## Degree of spin polarisation near the Fermi level and maximum atomic spin moment of crystals that contain manganese

The table below lists the degree of spin polarisation near the Fermi level and maximum atomic spin moment of 11 crystals that contain manganese, calculated with AM05 in SIESTA 5.4.2. The crystal structures were relaxed beforehand with PBEsol.

| crystal | structure | degree of spin polarisation (%) | max. spin moment of an atom (μB) |
|---|---|---|---|
| Mn5Ni2Pt3 | P4/mmm | 31 | 3.7 |
| NbMnSn2 | P2_1 | 4 | 3.1 |
| MnCo2Ni4Pd | Pmm2 | 19 | 2.5 |
| Mn2SiGe | P2_1 | 33 | 1.1 |
| MnFeCo3Pt3 | P4mm | 5 | 2.9 |
| MnFeTe2 | P-3m1 | 15 | 3.4 |
| MnCo2Ni4Pt | Pmm2 | 20 | 2.7 |
| MnFePt6 | Fm-3m | 3 | 3.8 |
| MnFeCo3Pd3 | P4mm | 34 | 3.1 |
| MnFePd6 | Fm-3m | 18 | 3.9 |
| ZrMnGa2 | Cmmm | 2 | 2.7 |

Reading down the degree of spin polarisation near the Fermi level column, the highest value is that of MnFeCo3Pd3, 34 %, and the lowest value is that of ZrMnGa2, 2 %. Within this set, the maximum atomic spin moment does not follow the degree of spin polarisation near the Fermi level in any clear way.